# Density and volume per atom for a set of crystals that contain gold

The following table gathers calculated density and volume per atom for 10 crystals that contain gold. The calculations were performed in UPET 0.3.1 at the PET-MAD-S 1.6 level. The mean atomic mass depends only on the formula and is therefore not a calculated quantity.

```json
[
  {"crystal": "InAu3", "structure": "Cu3Au type", "density (g/cm³)": 15.78, "mean atomic mass (u)": 176, "volume per atom (Å³)": 18.562},
  {"crystal": "TlAuPd2", "structure": "Pm-3m", "density (g/cm³)": 14.52, "mean atomic mass (u)": 154, "volume per atom (Å³)": 17.557},
  {"crystal": "AlAu", "structure": "P4/nmm", "density (g/cm³)": 10.97, "mean atomic mass (u)": 112, "volume per atom (Å³)": 16.949},
  {"crystal": "In5Ag2Au3", "structure": "Pm", "density (g/cm³)": 10.55, "mean atomic mass (u)": 138, "volume per atom (Å³)": 21.735},
  {"crystal": "Au4Pb2SbAs3", "structure": "Cm", "density (g/cm³)": 9.77, "mean atomic mass (u)": 155, "volume per atom (Å³)": 26.320},
  {"crystal": "Ba2AuPtAs2", "structure": "Amm2", "density (g/cm³)": 8.46, "mean atomic mass (u)": 136, "volume per atom (Å³)": 26.723},
  {"crystal": "Al4CuAu", "structure": "Cmme", "density (g/cm³)": 6.39, "mean atomic mass (u)": 61, "volume per atom (Å³)": 15.963},
  {"crystal": "SrAuSi3", "structure": "I4mm", "density (g/cm³)": 6.30, "mean atomic mass (u)": 74, "volume per atom (Å³)": 19.441},
  {"crystal": "K4AgAuSb2", "structure": "C2/m", "density (g/cm³)": 4.30, "mean atomic mass (u)": 88, "volume per atom (Å³)": 34.020},
  {"crystal": "K4AgAuP2", "structure": "C2/m", "density (g/cm³)": 3.90, "mean atomic mass (u)": 65, "volume per atom (Å³)": 27.821}
]
```

The density is highest for InAu3, with 15.78 g/cm³, and lowest for K4AgAuP2, with 3.90 g/cm³. There is a general tendency for the mean atomic mass to be higher in those crystals whose density is higher. The tendency does not hold for AlAu and Au4Pb2SbAs3. Although the density of AlAu is higher (10.97 g/cm³ as against 9.77 g/cm³), its mean atomic mass of 112 u is lower than the 155 u of Au4Pb2SbAs3. The lower density of Au4Pb2SbAs3 comes about despite its heavier atoms, because they take up more space, 26.320 Å³ per atom compared with 16.949 Å³ for AlAu. The 3 crystals that contain silver have a mean density of 6.25 g/cm³, the remainder one of 10.31 g/cm³.